# Results for crystals with the wurtzite structure: lattice parameter a and band gap

The following table summarises lattice parameter a and band gap for 8 crystals with the wurtzite structure. The values were computed in VASP at the PBE+rVV10L level.

<table>
<tr><th>crystal</th><th>a (Å)</th><th>band gap (eV)</th></tr>
<tr><td>CdS</td><td>4.174</td><td>1.07</td></tr>
<tr><td>SnC</td><td>3.589</td><td>0.80</td></tr>
<tr><td>CdSe</td><td>4.358</td><td>0.51</td></tr>
<tr><td>GaN</td><td>3.208</td><td>1.73</td></tr>
<tr><td>SiC</td><td>3.088</td><td>2.24</td></tr>
<tr><td>InP</td><td>4.186</td><td>0.54</td></tr>
<tr><td>BP</td><td>3.193</td><td>0.98</td></tr>
<tr><td>CdTe</td><td>4.639</td><td>0.62</td></tr>
</table>

Crystals with a larger band gap tend to have a smaller lattice parameter a, though not without exceptions. An exception is seen for CdS and SnC: CdS has the larger band gap of the two (1.07 eV against 0.80 eV), yet its lattice parameter a is larger (4.174 Å against 3.589 Å). Each step down the group raises the lattice parameter a, as the series CdS 4.174 Å, CdSe 4.358 Å, CdTe 4.639 Å shows. At the ends of the range of the lattice parameter a stand CdTe (4.639 Å) and SiC (3.088 Å).